## Calculated volume per atom, band gap and density of crystals that contain arsenic

SIESTA calculations at the revPBE+D3(BJ) level gave the volume per atom, band gap and density of 16 crystals that contain arsenic shown in the table. Calculations with revPBE+D3(BJ) usually underestimate band gaps compared with measured values.

| crystal | structure | volume per atom (Å³) | band gap (eV) | density (g/cm³) |
|---|---|---|---|---|
| Al2AsP | P-4m2 | 21.290 | 1.203 | 3.1 |
| Mg4As2Se | P-6m2 | 26.939 | 0.736 | 2.9 |
| In4AsP3 | P-43m | 26.309 | 0.599 | 4.9 |
| Ga3SbAsP | Imm2 | 23.928 | 0.451 | 5.1 |
| In2AsP | P-4m2 | 27.046 | 0.335 | 5.2 |
| In3AsP2 | P3m1 | 26.568 | 0.410 | 5.0 |
| Mg4As2S | P-6m2 | 25.787 | 0.713 | 2.6 |
| InAs | zinc blende | 28.629 | 0.000 | 5.5 |
| Mg4As2Te | P-6m2 | 29.133 | 0.910 | 3.1 |
| CaZn2As2 | P-3m1 | 20.233 | 0.737 | 5.3 |
| Al2InAs3 | P3m1 | 24.588 | 1.052 | 4.4 |
| In3SbAsP | Imm2 | 29.537 | 0.000 | 5.4 |
| AlInSbAs | Pm | 28.575 | 0.219 | 4.9 |
| Ga3AsP2 | P3m1 | 21.192 | 1.377 | 4.5 |
| AlAs | zinc blende | 22.722 | 1.550 | 3.7 |
| Al3AsP2 | P3m1 | 20.784 | 1.294 | 2.9 |

InAs has the highest density (5.5 g/cm³) and Mg4As2S the lowest (2.6 g/cm³). There is a tendency for the density to be lower in crystals whose band gap is larger.

The trend is broken by Ga3AsP2 and Mg4As2S. With 1.377 eV, Ga3AsP2 has a larger band gap than Mg4As2S with 0.713 eV, but the density of Ga3AsP2 (4.5 g/cm³) is higher than that of Mg4As2S (2.6 g/cm³). Mg4As2Se and CaZn2As2 differ little in band gap (0.736 eV against 0.737 eV) but clearly in density (2.9 g/cm³ against 5.3 g/cm³). The 3 crystals that contain magnesium have a mean density of 2.9 g/cm³. For the others, the mean is 4.6 g/cm³. In the series Mg4As2S 2.6 g/cm³, Mg4As2Se 2.9 g/cm³, Mg4As2Te 3.1 g/cm³, one element is replaced by the next one down its group, and the density increases at every step.